# Elastic constant C33, estimated Vickers hardness, Poisson's ratio and elastic constant C13 of crystals that contain arsenic, calculated

Scope: 10 crystals that contain arsenic. Quantities: elastic constant C33, estimated Vickers hardness, Poisson's ratio and elastic constant C13. All were calculated with PET-OMat-S in UPET.

```
crystal,C33 (GPa),estimated Vickers hardness (GPa),Poisson's ratio,C13 (GPa)
AlB3As2P2 (R3m),244,9.76,0.249,84.3
AlGa6As4P3 (R3m),141,6.34,0.239,30.9
Al6As5P (P3m1),141,6.17,0.254,34.2
GaAs (wurtzite),133,5.72,0.231,21.6
Ga3In4AsP6 (R3m),130,5.24,0.263,32.1
Ga2InAs3 (P6_3mc),120,4.76,0.256,23.6
In4As3P (R3m),99,4.08,0.272,26.6
In3AsPN (P3m1),126,4.06,0.313,41.0
In2BSb2As (P3m1),112,3.28,0.304,31.5
AlIn6Sb5As2 (R3m),81,2.95,0.292,21.4
```

Sorting by estimated Vickers hardness roughly reverses the order by Poisson's ratio. A higher estimated Vickers hardness mostly means a lower Poisson's ratio. AlB3As2P2 and GaAs do not fit. With 9.76 GPa against 5.72 GPa, AlB3As2P2 has the higher estimated Vickers hardness. Its Poisson's ratio, 0.249, is nonetheless higher than that of GaAs, 0.231. In3AsPN and AlIn6Sb5As2 are another exception. In3AsPN has the higher estimated Vickers hardness (4.06 GPa against 2.95 GPa), but its Poisson's ratio is higher (0.313 against 0.292).